Crystals that contain iron: longitudinal speed of sound and transverse speed of sound

The following table gives the longitudinal speed of sound and transverse speed of sound of 8 crystals that contain iron. The values are results of MEAM calculations carried out in LAMMPS 22 Jul 2025. Unlike the other quantities, the mean atomic mass requires no calculation beyond the formula.

```
crystal           mean atomic mass (u)  longitudinal speed of sound (km/s)  transverse speed of sound (km/s)
MnFe2Co (C2/m)                    56.4                                 5.8                               2.9
Mn2Fe3Co3 (Pmmm)                  56.8                                 5.7                               2.8
MnFe4Co3 (Cmm2)                   56.9                                 5.9                               2.9
MnFe2Ni3 (P2/m)                   57.1                                 5.2                               2.2
MnFeCoNi2 (Pc)                    57.4                                 5.7                               2.9
MnFe2Ni5 (C222)                   57.5                                 5.7                               3.0
MnFeCoNi5 (Pmm2)                  57.9                                 5.9                               3.1
Fe3CoNi8 (C2/m)                   58.0                                 6.1                               3.3
```

Sorting the table by longitudinal speed of sound shows the transverse speed of sound increasing for the most part. An exception is MnFe2Co: its longitudinal speed of sound is higher than that of MnFe2Ni5 (5.8 km/s against 5.7 km/s), yet its transverse speed of sound is lower (2.9 km/s against 3.0 km/s).